The table contains 8 hydrogen interstitials. For each crystal it shows the defect formation energy, maximum shift of a host atom and density of states near the Fermi level, calculated with PBE in the unnamed plane-wave code.

```
crystal    crystal structure                                                                      defect  defect formation energy (eV)  max. shift of a host atom (Å)  DOS within 0.4 eV of the Fermi level (states/eV per atom)
PtTe2              CdI2 type                                            H interstitial, cell of 28 atoms                          0.83                          0.509                                                      0.383
Ni2SiGe                 Pmm2                                            H interstitial, cell of 33 atoms                          0.50                          0.278                                                      0.448
Mg3ZnIn2               P-62m                                            H interstitial, cell of 37 atoms                          0.33                          0.234                                                      0.409
TiNbSiGe                  Cm                                            H interstitial, cell of 33 atoms                          0.77                          0.220                                                      0.493
W3MoSi8                 C2/m                                            H interstitial, cell of 37 atoms                          1.41                          0.152                                                      0.146
VNi3                  I4/mmm                                            H interstitial, cell of 37 atoms                          0.15                          0.070                                                      0.835
AlNi                    R-3m  H interstitial, +1.6% biaxial strain in the (0001) plane, cell of 33 atoms                          0.29                          0.066                                                      0.466
Hf2V2SiGe               P4mm                                            H interstitial, cell of 25 atoms                         -0.25                          0.040                                                      0.452
```

As a rule of thumb for this table, the higher the defect formation energy, the larger the maximum shift of a host atom. Not every pair of crystals follows it. The tendency does not hold for the H interstitial in W3MoSi8 and the H interstitial in Ni2SiGe. For the H interstitial in W3MoSi8, the defect formation energy is 1.41 eV and the maximum shift of a host atom is 0.152 Å. For the H interstitial in Ni2SiGe, they are 0.50 eV and 0.278 Å. So the H interstitial in W3MoSi8 has the higher defect formation energy but the smaller maximum shift of a host atom. Among these crystals, the maximum shift of a host atom ranges from 0.040 Å for the H interstitial in Hf2V2SiGe to 0.509 Å for the H interstitial in PtTe2.

Defect energies in this section are for neutral defects, with atoms exchanged with the pure elements.